Below are density of states near the Fermi level and lattice parameter a of 9 crystals with the rock-salt structure that contain nitrogen. None of the values is measured. They were computed in VASP with LDA.

```
crystal  DOS within 0.2 eV of the Fermi level (states/eV per atom)  a (Å)
GdN                                                           0.07   4.89
ThN                                                           0.46   5.11
HfN                                                           0.29   4.46
TiN                                                           0.40   4.18
VN                                                            0.79   4.05
SnN                                                           0.45   4.80
ZrN                                                           0.31   4.53
ScN                                                           0.04   4.43
TaN                                                           0.40   4.36
```

No crystal here exceeds ThN in lattice parameter a, at 5.11 Å. None falls below VN, at 4.05 Å. Knowing the density of states near the Fermi level of a crystal here says little about its lattice parameter a. The series TiN 4.18 Å, ZrN 4.53 Å, HfN 4.46 Å changes one element, moving down its group. The lattice parameter a rises at some steps and falls at others.